Below are 12 crystals that contain rhenium with their densities of states near the Fermi level, calculated with rev-vdW-DF2 using VASP 6.6.1. Relaxation of the structures was done separately, with PBE+D3(BJ). Unlike the other columns, the mean atomic mass needs no calculation. The formula gives it.

| crystal | structure | DOS within 0.2 eV of the Fermi level (states/eV per atom) | mean atomic mass (u) |
|---|---|---|---|
| TaReTe2S2 | P-6m2 | 0.60 | 114.41 |
| NbReTe2S2 | P-6m2 | 0.56 | 99.74 |
| ReWSe2S2 | P3m1 | 0.50 | 98.69 |
| HfReSe2S2 | P3m1 | 0.54 | 97.79 |
| VReSe4 | P-6m2 | 0.89 | 92.17 |
| TiReSe4 | P-6m2 | 0.74 | 91.66 |
| ReWSeS3 | P3m1 | 0.56 | 90.87 |
| ReMoSe2S2 | Cm | 0.42 | 84.04 |
| ReMoSe2S2 | P-6m2 | 0.39 | 84.04 |
| VReSeS3 | P3m1 | 0.82 | 68.72 |
| ReMoS4 | Cm | 0.44 | 68.40 |
| TiReSeS3 | P3m1 | 0.65 | 68.20 |

In this set, the density of states near the Fermi level and the mean atomic mass seem to vary independently of each other. The highest density of states near the Fermi level belongs to VReSe4 (0.89 states/eV per atom), the lowest density of states near the Fermi level to ReMoSe2S2 (P-6m2) (0.39 states/eV per atom).